# The mean nearest-neighbour distance and formation energy of crystals that contain zinc

For 13 crystals that contain zinc I calculated the mean nearest-neighbour distance and formation energy with MACE-MPA-0, using MACE, and the following table sets out the results. Unlike the other values, the mean atomic mass follows from the chemical formula and not from the calculations.

<table>
<tr><th>crystal</th><th>structure</th><th>mean nearest-neighbour distance (Å)</th><th>formation energy (eV/atom)</th><th>mean atomic mass (u)</th></tr>
<tr><td>Mg5ZnO6</td><td>Amm2</td><td>2.0154</td><td>-2.58</td><td>24</td></tr>
<tr><td>CaZnS2</td><td>Pmmn</td><td>2.5946</td><td>-1.28</td><td>42</td></tr>
<tr><td>LiZn3B</td><td>P6/mmm</td><td>2.3163</td><td>0.24</td><td>43</td></tr>
<tr><td>Mg3ZnSe2S2</td><td>P3m1</td><td>2.4872</td><td>-1.16</td><td>45</td></tr>
<tr><td>Mn3Zn2Cr3C2</td><td>P-4m2</td><td>2.0912</td><td>-0.01</td><td>48</td></tr>
<tr><td>Mn3ZnN</td><td>Pm-3m</td><td>2.0663</td><td>-0.29</td><td>49</td></tr>
<tr><td>Zn2Cd3CuO6</td><td>P3m1</td><td>2.0602</td><td>-1.13</td><td>52</td></tr>
<tr><td>ZnCu</td><td>R-3m</td><td>2.6166</td><td>-0.06</td><td>64</td></tr>
<tr><td>Zn3CdSe4</td><td>Amm2</td><td>2.5131</td><td>-0.69</td><td>78</td></tr>
<tr><td>MgZnTe2</td><td>P-4m2</td><td>2.7310</td><td>-0.68</td><td>86</td></tr>
<tr><td>ZnIn2Se4</td><td>spinel</td><td>2.6019</td><td>-0.55</td><td>87</td></tr>
<tr><td>ZnHg2Te3</td><td>Imm2</td><td>2.7531</td><td>-0.28</td><td>142</td></tr>
<tr><td>ScZnAu6</td><td>C2/m</td><td>2.8807</td><td>-0.32</td><td>162</td></tr>
</table>

At one end of the range in mean nearest-neighbour distance stands ScZnAu6 with 2.8807 Å, at the other Mg5ZnO6 with 2.0154 Å. Broadly, I see mean atomic mass and mean nearest-neighbour distance rising and falling together here, in the sense that a higher mean atomic mass tends to come with a larger mean nearest-neighbour distance. I would point to Zn2Cd3CuO6 and CaZnS2 as a case that goes against this. Although Zn2Cd3CuO6 has the higher mean atomic mass (52 u, compared with 42 u), its mean nearest-neighbour distance (2.0602 Å) is smaller than that of CaZnS2 (2.5946 Å).